I calculated the distance to the site's neighbours and change in volume per atom of 13 point defects in crystals that contain magnesium with MACE-MPA-0, using MACE 0.3.16, and the values are collected in the table below.

| crystal | crystal structure | defect | mean distance to neighbours (Å) | change in volume (%) |
|---|---|---|---|---|
| MgSiN2 | P3m1 | Al-doped, cell of 36 atoms | 1.7676 | 0.404 |
| MgAlInO4 | Imma | Si-doped, cell of 28 atoms | 1.8352 | -5.372 |
| Mg5Zn3O8 | C2/m | Ga-doped, cell of 32 atoms | 2.0592 | 0.973 |
| Mg3Zn2O5 | R-3m | Ga-doped, cell of 40 atoms | 2.0751 | 0.701 |
| Mg2PCl | P-6m2 | O-doped, cell of 32 atoms | 2.1334 | -3.136 |
| MgSiO3 | C2/m | Li-doped, cell of 30 atoms | 2.1712 | 0.814 |
| Mg2ZnO3 | Immm | 6.67% As | 2.3647 | 7.720 |
| MgSe | zinc blende | P-doped, cell of 32 atoms | 2.4557 | 0.710 |
| MgZnCdS3 | P3m1 | In-doped, cell of 36 atoms | 2.4949 | -0.463 |
| MgPd3 | Cu3Au type | 25% Ce | 2.8847 | 3.878 |
| Mg2Al5 | I4/mmm | Cd-doped, cell of 35 atoms | 3.0015 | 0.138 |
| Mg7Ti | P-6m2 | Li-doped, cell of 24 atoms | 3.1331 | -0.435 |
| LiMg2 | P-3m1 | Pb-doped, cell of 24 atoms | 3.2121 | 1.221 |

The change in volume per atom ranges from -5.372 % for Si-doped MgAlInO4 up to 7.720 % for Mg2ZnO3 with 6.67% As. In this table, distance to the site's neighbours does not follow change in volume per atom in any consistent direction.